Calculated net spin moments per atom for crystals that contain iron

The table below lists net spin moments per atom for 13 crystals that contain iron, calculated with WC in GPAW. The calculations used structures previously relaxed with PBEsol. Mean atomic mass is taken from the formula and is not an output of the calculations.

```
crystal      structure  mean atomic mass (u)  net moment per atom (μB)
MgFeF4            Cmmm                  26.0                      0.67
LaAlFe2O6          R32                  37.4                      0.60
FeP               Pnma                  43.4                      0.00
Fe3NiP2         Pmn2_1                  48.0                      0.61
LaFeO3            R-3c                  48.6                      0.56
Fe3NiAsP        Pmn2_1                  55.4                      0.65
Fe6Si3Ge2Sn       P3m1                  56.9                      0.53
BaSrFeBiO6       F-43m                  58.6                      0.29
Fe6Si3GeSn2      P-6m2                  60.8                      0.51
Nb7Fe6            R-3m                  75.8                      0.44
YHfFe4           F-43m                  81.8                      0.98
Fe2CoPt         I4/mmm                  91.4                      1.76
FeW               Cmmm                 119.8                      0.00
```

Across these crystals, net spin moment per atom and mean atomic mass vary without a clear connection.